Volumes per atom across crystals of space group P4mm that contain antimony

I calculated the volumes per atom for 9 crystals of space group P4mm that contain antimony with PBE, using VASP 6.6.1, and put the results in the table below. Mean atomic mass is just worked out from the formula, so it isn't a computed result like the other columns.

\begin{tabular}{lrr}
\hline
crystal & mean atomic mass (u) & volume per atom (Å³) \\
\hline
Sb2Se3 & 96 & 35.0 \\
Sn2Sb3Te & 122 & 29.4 \\
SbSe5 & 86 & 29.2 \\
AlGa2Sb3 & 89 & 24.6 \\
Al3Sb2P & 59 & 21.6 \\
Bi3SbO3 & 114 & 21.1 \\
BeSb & 65 & 18.8 \\
PbB3Sb & 72 & 16.9 \\
CrSbC3 & 42 & 11.9 \\
\hline
\end{tabular}

Broadly, the crystals with a higher mean atomic mass are the ones with a larger volume per atom, though there are exceptions. Bi3SbO3 and SbSe5 go against it. The mean atomic mass of Bi3SbO3 is higher than that of SbSe5 (114 u and 86 u), but the volume per atom of Bi3SbO3 is smaller: 21.1 Å³ compared with 29.2 Å³. The largest volume per atom here belongs to Sb2Se3, at 35.0 Å³. The smallest volume per atom belongs to CrSbC3, at 11.9 Å³.